## Maximum atomic orbital moment and maximum atomic spin moment of point defects in crystals that contain lanthanum

Below are maximum atomic orbital moment and maximum atomic spin moment for 7 point defects in crystals that contain lanthanum. The values were computed with PBEsol+SOC, using VASP. All crystal structures come from a prior relaxation with r2SCAN.

```
crystal    crystal structure                      defect  max. orbital moment of an atom (μB)  max. spin moment of an atom (μB)
Ba2LaTaO6                R-3  Mo-doped, cell of 40 atoms                                0.054                             0.678
LaAlO3                  R-3c                      25% Ru                                0.123                             0.683
LiLa2FeO6                R-3  Hf-doped, cell of 40 atoms                                0.012                             2.186
LaTaO4                Cmc2_1  Ba-doped, cell of 24 atoms                                0.006                             0.348
LaY2Sc3O9                 Cm  Ca-doped, cell of 30 atoms                                0.003                             0.392
La2MgCoO6                R-3  Rh-doped, cell of 40 atoms                                0.123                             0.691
La2O3                  P-3m1                    11.1% Si                                0.010                             0.445
```

Of the crystals listed, Hf-doped LiLa2FeO6 has the largest maximum atomic spin moment and Ba-doped LaTaO4 the smallest. The table shows a tendency toward a larger maximum atomic spin moment in crystals with a larger maximum atomic orbital moment. One exception: LaAlO3 with 25% Ru, with maximum atomic orbital moment 0.123 μB, has a maximum atomic spin moment of 0.683 μB, while Hf-doped LiLa2FeO6, with maximum atomic orbital moment 0.012 μB, has 2.186 μB. So LaAlO3 with 25% Ru has the larger maximum atomic orbital moment but its maximum atomic spin moment is smaller.